# Change in volume per atom and maximum gap near the Fermi level of sulfur-doped crystals that contain phosphorus

So what we're looking at is change in volume per atom and maximum gap near the Fermi level for 8 sulfur-doped crystals that contain phosphorus, all calculated with PBE in VASP.

```
crystal	crystal structure	defect	change in volume (%)	max. gap near the Fermi level (eV)
BP	I-4m2	S-doped, +1.6% biaxial strain in the (001) plane, cell of 32 atoms	-0.8	0.8
Mg2PCl	R3m	S-doped, cell of 28 atoms	-0.7	0.5
Al3InAs2P2	Pm	S-doped, +2.4% biaxial strain in the (001) plane, cell of 32 atoms	-0.4	1.0
Al2GaAs2P	P3m1	S-doped, cell of 24 atoms	-0.4	1.2
Sr2ZnP2	Ibam	S-doped, cell of 30 atoms	-0.1	0.8
AlGa4As4P	R3m	S-doped, cell of 30 atoms	0.7	0.4
GaInP2	R3m	S-doped, cell of 28 atoms	1.2	0.4
Ga2AsP	P3m1	S-doped, cell of 36 atoms	1.3	0.4
```

- Averaged over the 3 crystals that contain aluminium, the maximum gap near the Fermi level is 0.9 eV, while the others come to 0.6 eV.
- Now compare change in volume per atom with maximum gap near the Fermi level: crystals with a larger change in volume per atom mostly have a smaller maximum gap near the Fermi level.
- Not every crystal fits, though. S-doped Al2GaAs2P has a change in volume per atom of −0.4 % against −0.8 % for S-doped BP, but its maximum gap near the Fermi level, at 1.2 eV, is larger than the 0.8 eV of S-doped BP.